Here we compare volume per atom and maximum zone-centre phonon frequency without LO shift for 13 crystals of space group P3m1 that contain tin. The values come from calculations with SevenNet-0, run in SevenNet.

\begin{tabular}{lrr}
\hline
crystal & volume per atom (Å³) & max. phonon at Γ, no LO shift (cm⁻¹) \\
\hline
Si4GeSnC4 & 13.4 & 827 \\
SrLiLaSn3O9 & 13.7 & 803 \\
Zn3SnO4 & 13.9 & 508 \\
Si3SnC2 & 15.6 & 823 \\
GeSnCO & 16.0 & 515 \\
MgCd2SnO4 & 16.4 & 503 \\
Ni4Ag5Sn3 & 16.6 & 186 \\
Co3Pd4Sn4 & 16.7 & 210 \\
RbTlSnF6 & 18.3 & 517 \\
CuAgSn2 & 21.6 & 128 \\
Si2GeSn & 24.5 & 344 \\
Si3GeSn2 & 25.6 & 399 \\
SnPb2SeS2 & 27.4 & 217 \\
\hline
\end{tabular}

- Si4GeSnC4 has the highest maximum zone-centre phonon frequency without LO shift in the table, at 827 cm⁻¹. CuAgSn2 has the lowest maximum zone-centre phonon frequency without LO shift, at 128 cm⁻¹.
- In most cases, the volume per atom is smaller when the maximum zone-centre phonon frequency without LO shift is higher. This is a tendency, not a law.
- Not every crystal fits. Si3GeSn2 has a higher maximum zone-centre phonon frequency without LO shift than Ni4Ag5Sn3 (399 cm⁻¹ against 186 cm⁻¹), but a larger volume per atom (25.6 Å³ against 16.6 Å³).